For 8 point defects in crystals that contain thallium, the density of states near the Fermi level and defect formation energy given below were calculated with r2SCAN in the unnamed code.

| crystal | crystal structure | defect | DOS within 0.4 eV of the Fermi level (states/eV per atom) | defect formation energy (eV) |
|---|---|---|---|---|
| Cr2Tl | I4/mmm | Tl-on-Cr antisite, cell of 27 atoms | 0.82 | 3.65 |
| TlPd3 | I4/mmm | Tl-on-Pd antisite (site 3 of 3), cell of 32 atoms | 0.34 | 1.54 |
| Tl2Pt | I4/mcm | Tl-on-Pt antisite, cell of 24 atoms | 0.44 | 1.10 |
| Y2InTl5 | I4/mmm | In vacancy, cell of 31 atoms | 0.48 | 0.72 |
| TlCu2Te2 | I4/mmm | Cu vacancy, cell of 24 atoms | 0.42 | 0.55 |
| CaTl | CsCl type | H interstitial, cell of 33 atoms | 0.44 | 0.30 |
| Tl2Au | I4/mcm | Au vacancy, cell of 23 atoms | 0.44 | 0.23 |
| Tl | hcp | O interstitial, −1% biaxial strain in the (0001) plane, cell of 37 atoms | 0.44 | -1.13 |

Among these crystals, the density of states near the Fermi level is highest for the Tl-on-Cr antisite in Cr2Tl (0.82 states/eV per atom) and lowest for the Tl-on-Pd antisite in TlPd3 (0.34 states/eV per atom). Ranked by density of states near the Fermi level, the crystals show no orderly sequence in defect formation energy. All defects are taken as neutral, with energies for atoms exchanged with the pure elements.